Calculated work function and density of states near the Fermi level (method vdW-DF, code SIESTA) are tabulated for 6 films with (110) faces. Before these calculations, all structures were relaxed with PBE.

| crystal | crystal structure | film | work function (eV) | DOS within 0.2 eV of the Fermi level (states/eV per atom) |
|---|---|---|---|---|
| Al2CoRu(110) | Heusler | 4.2 Å | 4.559 | 1.54 |
| MnCo3(110) | Pmmm | 6.1 Å | 4.519 | 1.23 |
| AlFe2W(110) | Heusler | 6.2 Å | 4.507 | 0.90 |
| MnNi(110) | P4/mmm | 10.4 Å | 4.402 | 0.56 |
| TiC(110) | rock salt | 10.7 Å | 3.852 | 0.35 |
| TiCo(110) | CsCl type | 10.5 Å | 3.662 | 0.91 |

In the table, TiC(110) has the lowest density of states near the Fermi level, 0.35 states/eV per atom, and Al2CoRu(110) the highest, 1.54 states/eV per atom. Across the table, work function and density of states near the Fermi level largely rise together. Compare MnNi(110) and TiCo(110): work function 4.402 eV and 3.662 eV, density of states near the Fermi level 0.56 states/eV per atom and 0.91 states/eV per atom. Despite the larger work function, MnNi(110) has the lower density of states near the Fermi level. The 3 crystals that contain cobalt have a mean density of states near the Fermi level of 1.23 states/eV per atom. For the others, the mean is 0.60 states/eV per atom.